# Results for point defects in crystals that contain oxygen: gap between filled and empty levels and maximum atomic spin moment

We calculate gap between filled and empty levels and maximum atomic spin moment for 13 point defects in crystals that contain oxygen with HSE03, using VASP 6.6.1, and list them below. A prior relaxation with PBE supplies the structures used here.

```
crystal,crystal structure,defect,gap between filled and empty levels (eV),max. spin moment of an atom (μB)
Ba2TaBiO6,R-3,"Ta vacancy, cell of 39 atoms",0.0,0.1
KTaO3,P4/mmm,"Ta vacancy, −1% biaxial strain in the (001) plane, cell of 29 atoms",0.0,0.7
TiO2,P4_2/mnm,"Ti vacancy, cell of 23 atoms",0.0,0.7
TiSiO4,Cmmm,"Ti vacancy, cell of 23 atoms",0.0,0.6
LiTaO3,Cmcm,"Ta-on-Li antisite, cell of 30 atoms",0.3,0.6
BaTiO3,R3m,16.7% N,0.4,0.6
NaAlO2,R-3m,"Al vacancy, +1.2% biaxial strain in the (0001) plane, cell of 27 atoms",0.5,0.4
Ti3MnO8,P6_3mc,"O vacancy (site 2 of 4), cell of 23 atoms",0.7,3.7
KSrCO3F,Amm2,"Bi-doped, +2% biaxial strain in the (11-20) plane, cell of 28 atoms",1.6,0.6
MgI2O6,P2_1,8.33% F,1.7,0.4
SiO2,C2,"H-doped, cell of 24 atoms",1.7,0.2
Ti2VGeO8,Cmm2,"Ge-on-Ti antisite (site 2 of 2), cell of 24 atoms",2.3,1.0
MgZnO2,R3m,"Ni-doped, cell of 28 atoms",2.6,1.7
```

The maximum atomic spin moment is largest for the O vacancy in Ti3MnO8, at 3.7 μB, and smallest for the Ta vacancy in Ba2TaBiO6, at 0.1 μB. Knowing the maximum atomic spin moment of a crystal here says little about its gap between filled and empty levels.